A table of degree of spin polarisation near the Fermi level, maximum atomic spin moment and density of states near the Fermi level for crystals that contain sulfur

For 7 crystals that contain sulfur, the degree of spin polarisation near the Fermi level, maximum atomic spin moment and density of states near the Fermi level were calculated with r2SCAN+D3(BJ), using the unnamed plane-wave code. The results are gathered in the table below. These calculations start from structures that had been relaxed with PBE+D3(BJ), not with the method used for the values themselves.

| crystal | structure | degree of spin polarisation (%) | max. spin moment of an atom (μB) | DOS within 0.2 eV of the Fermi level (states/eV per atom) |
|---|---|---|---|---|
| VSn2S6 | P-3m1 | 91.6 | 1.28 | 0.29 |
| HfVS4 | C2/m | 88.8 | 1.13 | 0.32 |
| VPtS4 | P2/m | 64.0 | 1.21 | 0.43 |
| VWS4 | P-6m2 | 58.5 | 0.85 | 0.14 |
| VMoTe2S2 | P3m1 | 36.5 | 0.84 | 0.16 |
| VReTe2S2 | P-6m2 | 14.7 | 0.96 | 0.38 |
| ZrReTe2S2 | P-6m2 | 0.6 | 0.31 | 0.82 |

Of all the crystals listed, VSn2S6 has the highest degree of spin polarisation near the Fermi level, at 91.6 %. The lowest degree of spin polarisation near the Fermi level belongs to ZrReTe2S2, at 0.6 %. If we compare the maximum atomic spin moment with the degree of spin polarisation near the Fermi level, we see a general tendency for a larger maximum atomic spin moment to come with a higher degree of spin polarisation near the Fermi level. An exception is VPtS4. Its maximum atomic spin moment (1.21 μB) is larger than that of HfVS4 (1.13 μB), while its degree of spin polarisation near the Fermi level (64.0 %) is lower than that of HfVS4 (88.8 %). If we take the 3 crystals that contain tellurium, their mean degree of spin polarisation near the Fermi level is 17.3 %. For the remaining crystals it is 75.7 %.